### Band gaps in crystals with the rock-salt structure, computed values

Using VASP 6.6.1 with SCAN, band gaps were calculated for 15 crystals with the rock-salt structure. The table gives the results. Relaxation of the structures was done separately, with r2SCAN, before the runs listed here. No calculation lies behind the mean atomic mass. It is fixed by the composition in the formula.

```
crystal  band gap (eV)  mean atomic mass (u)
GaSi               0.0                 48.90
PdSe               0.0                 92.70
InS                0.0                 73.44
PbSe               0.6                143.09
YN                 0.6                 51.46
PbS                0.7                119.63
NiO                0.9                 37.35
ZnO                1.4                 40.69
SrTe               2.1                107.61
BaO                2.4                 76.66
BaSe               2.4                108.15
YbS                2.4                102.56
MgSe               2.4                 51.64
MgO                5.7                 20.15
RbF                6.3                 52.23
```

Compare YN and RbF. Their mean atomic masses almost match (51.46 u, 52.23 u), while their band gaps differ clearly (0.6 eV, 6.3 eV). Here the mean atomic mass gives no useful hint about the band gap.